### The bulk moduli of crystals of two elements

The following table contains the bulk moduli of 11 crystals of two elements. None of the values are measured. They were obtained from calculations with r2SCAN in the unnamed plane-wave code. The mean atomic mass is derived from the composition given by the formula, not from any calculation.

```
crystal           bulk modulus (GPa)  mean atomic mass (u)
BaAl4 (I4/mmm)                    54                 49.05
GaSb (Immm)                       59                 95.74
Cu3Sn (Fm-3m)                    126                 77.34
NiF2 (rutile)                    126                 32.23
ZrCu (Pm-3m)                     126                 77.39
ZrRu (CsCl type)                 192                 96.15
ZrMo2 (Fd-3m)                    197                 94.37
SiRh (Pnma)                      203                 65.50
TaRu (P4/mmm)                    270                141.01
MoPt (P-6m2)                     286                145.52
MoPt (Pmma)                      295                145.52
```

In this set, MoPt (Pmma) stands at the top in bulk modulus, with 295 GPa, and BaAl4 at the bottom, with 54 GPa. As a rule, though not without exceptions, the crystals whose bulk modulus is higher are also those whose mean atomic mass is higher. A case that does not fit is that of SiRh and GaSb. The bulk modulus is 203 GPa for SiRh and 59 GPa for GaSb, and the mean atomic mass is 65.50 u and 95.74 u, so the crystal with the higher bulk modulus here has the lower mean atomic mass. If the table is divided into the 3 crystals that contain molybdenum and the others, the mean bulk modulus of the two groups is 259 GPa and 144 GPa respectively.